**A table of distance to the site's neighbours and change in volume per atom for titanium-doped crystals that contain antimony**

This table brings together 6 titanium-doped crystals that contain antimony and their distance to the site's neighbours and change in volume per atom. The numbers come from PET-OMat-S calculations run in UPET.

```
crystal	crystal structure	defect	mean distance to neighbours (Å)	change in volume (%)
Al4InSb5	R3m	Ti-doped, cell of 30 atoms	2.7308	0.55
AlSb	wurtzite	Ti-doped, cell of 36 atoms	2.7204	0.46
GaAlSb2	I-42d	Ti-doped, cell of 40 atoms	2.7124	0.42
Sb2O5	C2/c	Ti-doped, cell of 28 atoms	2.0210	-0.19
GaInSbP	R3m	Ti-doped, cell of 28 atoms	2.5682	-0.45
GaInSb2	P3m1	Ti-doped, cell of 36 atoms	2.7108	-0.81
```

As a rule of thumb, the distance to the site's neighbours tends to be larger where the change in volume per atom is larger. There are exceptions. Ti-doped Sb2O5 goes against this: its change in volume per atom is larger than that of Ti-doped GaInSb2 (-0.19 % against -0.81 %), yet its distance to the site's neighbours is smaller (2.0210 Å against 2.7108 Å).